The table lists the density and mean nearest-neighbour distance of 9 crystals of two elements, calculated with PET-OMat-S in UPET.

```
crystal  structure  density (g/cm³)  mean nearest-neighbour distance (Å)
CO2         C222_1             2.99                                1.394
MgO2          R-3m             3.01                                1.695
GeC      rock salt             6.69                                2.190
MnFe3         Pmm2             9.05                                2.408
AlSe          Pnnm             3.22                                2.458
AuSe2         Pnnm             7.21                                2.471
TiNi        I4/mmm             6.53                                2.512
Ti2W        I4/mmm             9.23                                2.717
HfPd3         R-3m            12.82                                2.809
```

Highest value of density: HfPd3, 12.82 g/cm³. Lowest value: CO2, 2.99 g/cm³. Crystals with a higher density mostly have a larger mean nearest-neighbour distance as well. MnFe3 and TiNi run against this tendency. MnFe3 has the higher density, 9.05 g/cm³ against 6.53 g/cm³, but its mean nearest-neighbour distance, 2.408 Å, is smaller than the 2.512 Å of TiNi. Another counterexample: the density is higher for GeC (6.69 g/cm³) than for AlSe (3.22 g/cm³), whereas the mean nearest-neighbour distance is smaller for GeC (2.190 Å) than for AlSe (2.458 Å).